For 9 point defects in crystals that contain zinc, the table reports the defect formation energy, maximum shift of a host atom and outward shift of the neighbours. All entries come from PBEsol calculations that we run in VASP.

```
crystal         crystal structure                                                                 defect  defect formation energy (eV)  max. shift of a host atom (Å)  mean outward shift of neighbours (Å)
Zn2HgTe2Se                   P3m1                                    Te-on-Hg antisite, cell of 24 atoms                         2.062                          0.715                                  0.12
MgZn3O4                      P3m1                             Mg vacancy (site 2 of 2), cell of 47 atoms                         8.494                          0.577                                  0.29
CdZnS2                       P3m1                    S vacancy (next to 3 Cd and 1 Zn), cell of 35 atoms                         1.957                          0.575                                 −0.28
Zn6Cd2SeS7                   P3m1                    Cd vacancy (next to 3 S and 1 Se), cell of 47 atoms                         3.084                          0.299                                 −0.29
Sc2ZnSiO6                  P2_1/c                                           Si vacancy, cell of 39 atoms                        13.091                          0.277                                  0.17
Mg3Zn3CdHg5S12               P31m                             Hg vacancy (site 2 of 3), cell of 23 atoms                         2.721                          0.256                                 −0.18
MgZn4O5                       R3m                             Zn vacancy (site 2 of 4), cell of 29 atoms                         5.545                          0.247                                  0.22
Zn2SeS                      P-4m2  Zn vacancy, −0.8% biaxial strain in the (001) plane, cell of 31 atoms                         3.419                          0.223                                 −0.14
Mg3Zn2O5                     R-3m                             O vacancy (next to 6 Mg), cell of 39 atoms                         6.829                          0.018                                  0.02
```

The defect formation energy and the outward shift of the neighbours follow a common trend: where the defect formation energy is higher, the outward shift of the neighbours is usually larger too. The Cd vacancy in Zn6Cd2SeS7 and the Te-on-Hg antisite in Zn2HgTe2Se illustrate a departure: the defect formation energy is 3.084 eV for the Cd vacancy in Zn6Cd2SeS7 and 2.062 eV for the Te-on-Hg antisite in Zn2HgTe2Se, but the outward shift of the neighbours of the Cd vacancy in Zn6Cd2SeS7 (−0.29 Å) is smaller than that of the Te-on-Hg antisite in Zn2HgTe2Se (0.12 Å). The 4 crystals that contain oxygen have a mean defect formation energy of 8.490 eV, and the remaining ones a mean defect formation energy of 2.649 eV. The table spans defect formation energy values between 1.957 eV, for the S vacancy in CdZnS2, and 13.091 eV, for the Si vacancy in Sc2ZnSiO6.

We treat the defects as neutral and take the pure elements as the source and sink of the exchanged atoms.